## Band gaps of crystals that contain carbon

Below are 11 crystals that contain carbon with their band gaps, calculated with optB88-vdW using VASP. The crystal structures were relaxed beforehand with HSE06+D3. The mean atomic mass is not a calculated result. It follows from the formula.

| crystal | structure | mean atomic mass (u) | band gap (eV) |
|---|---|---|---|
| CO2 | Pbcn | 14.67 | 6.5 |
| SiH9C3Cl | P2_1/m | 7.76 | 5.8 |
| GeH9C3Cl | P2_1/m | 10.94 | 5.3 |
| SnH9C3Cl | P2_1/m | 14.23 | 4.6 |
| H4CSN2 | P2_1/c | 9.51 | 4.3 |
| ZnH6C2 | P2_1/c | 10.61 | 4.2 |
| HgH6C2 | P2_1/c | 25.63 | 4.2 |
| MgH6C2 | P2_1/c | 6.04 | 3.7 |
| H3C4O | P2_1/c | 8.38 | 2.9 |
| RuC3Br2O3 | C2/m | 38.32 | 2.2 |
| H4C9N2O | C2/m | 9.76 | 1.5 |

By band gap, CO2 comes out on top with 6.5 eV and H4C9N2O at the bottom with 1.5 eV. Sorting by mean atomic mass leaves the band gap scattered without a visible pattern. The mean band gap is 5.2 eV among the 3 crystals that contain chlorine and 3.7 eV among the others. Swapping one element for the next one down its group lowers the band gap each time: SiH9C3Cl 5.8 eV, GeH9C3Cl 5.3 eV, SnH9C3Cl 4.6 eV.